Each row holds one of 15 crystals of space group P4mm, together with its minimum direct gap and formation energy. The values come from PBE+D3(BJ) calculations run in VASP 6.6.1.

```
crystal     minimum direct gap (eV)  formation energy (eV/atom)
SrCa2SnF8                      3.86                       -3.34
KYTaInO6                       2.70                       -2.56
LuCuCl2F2                      1.78                       -2.33
SrSnO2                         1.24                       -2.04
ZrPbI2O2                       2.02                       -1.92
Ba2SnPbCl8                     3.08                       -1.89
LiNbSb2O6                      1.13                       -1.74
MgGeO2                         2.07                       -1.69
LiSbO2                         1.56                       -1.59
Mg2CdSn3O6                     0.79                       -1.53
ZnPb3O4                        1.77                       -1.11
TlSbO2                         1.63                       -1.07
ZnCdSnO3                       0.94                       -1.06
As2IBrO2                       1.24                       -0.75
Ba2SnPbH8                      0.20                       -0.16
```

Across the table, a lower formation energy is mostly found in crystals whose minimum direct gap is larger. Against this tendency, MgGeO2 has a larger minimum direct gap than SrSnO2 (2.07 eV against 1.24 eV) but a higher formation energy (-1.69 eV/atom against -2.04 eV/atom). The largest minimum direct gap in the table belongs to SrCa2SnF8, at 3.86 eV, and the smallest to Ba2SnPbH8, at 0.20 eV.